What follows are the calculated lattice parameter a and net spin moment per atom of 10 crystals of space group R3c that contain oxygen. The method was PBE, and the program was the unnamed code. The mean atomic mass is not a computed result. It follows directly from each formula.

```
crystal,a (Å),mean atomic mass (u),net moment per atom (μB)
CoNiO3,4.85,33.1,0.20
MnCoO3,4.88,32.4,0.80
VCrO3,4.92,30.2,0.20
MnRuO3,5.01,40.8,0.60
TiNiO3,5.03,30.9,0.40
CoRuO3,5.07,41.6,0.46
MgRuO3,5.15,34.7,0.40
TiMnO3,5.21,30.2,1.00
DyGaO3,5.47,56.0,1.00
GdGaO3,5.50,55.0,1.40
```

The lattice parameter a is largest for GdGaO3 (5.50 Å) and smallest for CoNiO3 (4.85 Å). There is a clear tendency here. The lattice parameter a is usually larger when the net spin moment per atom is larger. MnCoO3 and MgRuO3 go against this tendency. MnCoO3 has the larger net spin moment per atom, 0.80 μB against 0.40 μB. Yet its lattice parameter a is smaller, 4.88 Å against 5.15 Å. The 3 crystals that contain cobalt have a mean lattice parameter a of 4.93 Å. The others average 5.18 Å.